A table of single layers and their maximum atomic spin moment and work function

The table below lists the maximum atomic spin moment and work function of 7 single layers. All values were calculated with PBEsol in the unnamed code.

```json
[
  {"crystal": "VWSe4", "max. spin moment of an atom (μB)": 0.4, "work function (eV)": 5.37},
  {"crystal": "RuBr3", "max. spin moment of an atom (μB)": 0.7, "work function (eV)": 5.47},
  {"crystal": "NiPd5Br2", "max. spin moment of an atom (μB)": 1.2, "work function (eV)": 5.03},
  {"crystal": "TiBr3", "max. spin moment of an atom (μB)": 0.8, "work function (eV)": 4.87},
  {"crystal": "CoCl2", "max. spin moment of an atom (μB)": 2.5, "work function (eV)": 5.99},
  {"crystal": "CuBrCl", "max. spin moment of an atom (μB)": 0.4, "work function (eV)": 6.13},
  {"crystal": "CoBrCl", "max. spin moment of an atom (μB)": 2.4, "work function (eV)": 5.81}
]
```

We can split the table into two groups: 3 crystals that contain chlorine, with a mean maximum atomic spin moment of 1.8 μB, and the rest, with a mean of 0.8 μB. The maximum atomic spin moment does not follow the work function in any clear way for these crystals.